Table of formation energy and lattice parameter c for crystals of space group C222 that contain oxygen

This table gives calculated formation energy and lattice parameter c for 11 crystals of space group C222 that contain oxygen. The method is PBEsol, and the program is CP2K 2026.2.

```
crystal    formation energy (eV/atom)  c (Å)
Sc2TaNbO8                       -3.22  5.547
Hf3WO8                          -3.09  5.615
HfSi2O6                         -3.05  5.973
TiSi2O6                         -2.92  5.824
Ti3WO8                          -2.81  5.448
HfNb3O8                         -2.74  5.728
AlSi2O6                         -2.50  5.818
Ti2SnO6                         -2.35  6.411
Si2GeO6                         -2.31  5.702
Si2SnO6                         -2.30  5.884
Si2CO6                          -2.16  5.266
```

The lattice parameter c ranges from 5.266 Å for Si2CO6 to 6.411 Å for Ti2SnO6. In this table, the formation energy and the lattice parameter c show no clear relation.